The following table gives the Young's modulus, elastic constant C33 and elastic constant C44 for 13 crystals that contain oxygen. These values come from MACE-MPA-0 calculations carried out in MACE.

\begin{tabular}{lrrrr}
\hline
crystal & structure & Young's modulus (GPa) & C33 (GPa) & C44 (GPa) \\
\hline
LaLuAl2O6 & P-3m1 & 159.39 & 257.17 & 120.3 \\
Ti4Al2CO & P-3m1 & 227.33 & 298.00 & 108.2 \\
Mg4MnO5 & R-3m & 228.44 & 294.36 & 79.2 \\
Sr2FeNiO6 & P4/mmm & 178.20 & 194.88 & 78.5 \\
LuY3O6 & R3 & 167.13 & 183.49 & 67.6 \\
BaSrTaSnO6 & P4/mmm & 164.79 & 150.42 & 59.2 \\
NaTaO3 & R3c & 182.01 & 207.26 & 59.1 \\
AlIn2RuO6 & R-3 & 160.96 & 173.38 & 53.8 \\
LaTiSO2 & P4/mmm & 142.47 & 225.12 & 26.2 \\
MgCuO2 & P3m1 & 80.12 & 148.60 & 24.9 \\
Ga2Cd3O6 & R3m & 56.90 & 239.80 & 17.9 \\
ZrHfSn2O8 & P-4m2 & 89.30 & 189.09 & 16.0 \\
CsRbCl2O6 & R3m & 16.87 & 9.97 & 8.4 \\
\hline
\end{tabular}

The elastic constant C44 mostly increases together with the Young's modulus. Compared with LaLuAl2O6, NaTaO3 has a higher Young's modulus (182.01 GPa against 159.39 GPa) but a lower elastic constant C44 (59.1 GPa against 120.3 GPa), contrary to the trend. Of the crystals in the table, Mg4MnO5 has the highest Young's modulus (228.44 GPa) and CsRbCl2O6 the lowest Young's modulus (16.87 GPa).